## Calculated bulk modulus, Debye temperature and volume per atom of crystals of space group Pmm2

Calculations with PBEsol in VASP 6.6.1 have now been completed for 13 crystals of space group Pmm2, and the table presents the resulting bulk modulus, Debye temperature and volume per atom. Whether every one of these crystals can be prepared is not shown by calculations of this kind, and some exist only on paper.

| crystal | bulk modulus (GPa) | elastic Debye temperature (K) | volume per atom (Å³) |
|---|---|---|---|
| Mg4Te3Se | 38.9 | 195 | 31.422 |
| Be3CdTe3Se | 57.9 | 282 | 23.415 |
| YZrHf2 | 85.9 | 266 | 23.522 |
| Hf3Zn | 106.8 | 219 | 19.636 |
| NiAg5Sn2 | 110.0 | 228 | 17.167 |
| Ag2AuPd | 153.1 | 241 | 16.111 |
| Cu2AgPt | 175.4 | 259 | 13.861 |
| Ta2SiGe | 188.1 | 286 | 16.085 |
| AlNiCuRh | 195.2 | 409 | 12.251 |
| NiIrSiGe | 202.4 | 388 | 13.091 |
| NiCu2Pt | 208.1 | 344 | 12.138 |
| AgPtW2 | 272.7 | 317 | 15.408 |
| NiRu3 | 317.9 | 512 | 12.686 |

Among all entries, the bulk modulus is highest for NiRu3, with 317.9 GPa, and lowest for Mg4Te3Se, with 38.9 GPa. A higher bulk modulus is, for the most part, accompanied by a smaller volume per atom. This does not hold for AgPtW2 and AlNiCuRh. The bulk modulus is 272.7 GPa for AgPtW2 and 195.2 GPa for AlNiCuRh, while the volume per atom is 15.408 Å³ and 12.251 Å³, so the volume per atom of AgPtW2 is larger. Likewise, NiRu3 has a higher bulk modulus than NiCu2Pt (317.9 GPa and 208.1 GPa, respectively), while the volume per atom of NiRu3, 12.686 Å³, is larger than the value of 12.138 Å³ found for NiCu2Pt. The 3 crystals that contain platinum have a mean bulk modulus of 218.7 GPa, compared with 145.6 GPa for the others.